Using GPAW 26.7.0 with HSE06@PBE, band gaps were calculated for 10 crystals that contain aluminium. The table gives the results. The crystal structures were relaxed beforehand with PBE. Mean atomic masses come from the formulas, not from the calculations.

| crystal | structure | band gap (eV) | mean atomic mass (u) |
|---|---|---|---|
| GaAlSb2 | Cm | 1.06 | 85 |
| Al2SbAs2P | Cm | 0.56 | 59 |
| Al2SbP | Ima2 | 0.89 | 52 |
| Y2AlN3 | P-3m1 | 1.60 | 41 |
| GaAlP2 | Ima2 | 2.33 | 40 |
| Al3Ga3In2N8 | P-4 | 2.76 | 39 |
| Al8GaInP10 | Pm | 2.08 | 36 |
| Al2InN3 | Pm | 2.70 | 35 |
| Al3GaO6 | Pm | 4.84 | 25 |
| ZnAl6SiN8 | Pm | 4.84 | 23 |

Averaged over the 3 crystals that contain antimony, the band gap is 0.84 eV, against 3.02 eV for the rest. Broadly, where the mean atomic mass is higher, the band gap is smaller. Not every pair fits. GaAlSb2 has 85 u for the mean atomic mass and Al2SbAs2P has 59 u, but the band gap of GaAlSb2 (1.06 eV) is larger than that of Al2SbAs2P (0.56 eV). Some of these crystals exist only on paper. Calculations like these cannot say which ones can be made.